### Bulk modulus and volume per atom of crystals that contain yttrium: calculated values

The table lists the bulk modulus and volume per atom of 15 crystals that contain yttrium, calculated with SevenNet-0+D3(BJ) in SevenNet 0.13.0.

| crystal | structure | bulk modulus (GPa) | volume per atom (Å³) |
|---|---|---|---|
| YAlO3 | cubic perovskite | 204.3 | 10.06 |
| YNbSi2O8 | I-4 | 186.0 | 10.09 |
| YSc4GaN6 | Cm | 210.4 | 11.57 |
| Y3ScAl4In4N12 | P3m1 | 177.9 | 11.61 |
| YGa2InO6 | P-3m1 | 165.0 | 12.19 |
| Y2TaNbO8 | P2 | 143.0 | 12.40 |
| YScN2 | P4/mmm | 196.4 | 13.00 |
| Y4Zr3HfO14 | R-3m | 170.5 | 13.25 |
| Y2TaNbO8 | P-1 | 171.9 | 13.34 |
| LaY5Nb2O14 | C2/m | 137.5 | 13.45 |
| LaY3Zr4O14 | R-3m | 164.1 | 13.60 |
| LaY2NbO7 | Cmcm | 134.7 | 13.71 |
| Y6ScInN8 | R-3m | 159.4 | 13.86 |
| YAgSO | Pmm2 | 79.4 | 18.57 |
| Li6LaYBi4 | P2/m | 42.9 | 22.51 |

The data showed a general tendency for the bulk modulus to be lower where the volume per atom was larger. Against this tendency, the volume per atom of Y2TaNbO8 (P-1) (13.34 Å³) exceeded that of Y2TaNbO8 (P2) (12.40 Å³), while the bulk modulus of Y2TaNbO8 (P-1), at 171.9 GPa, was higher than that of Y2TaNbO8 (P2), at 143.0 GPa. The highest bulk modulus in the table was found for YSc4GaN6, at 210.4 GPa, and the lowest for Li6LaYBi4, at 42.9 GPa.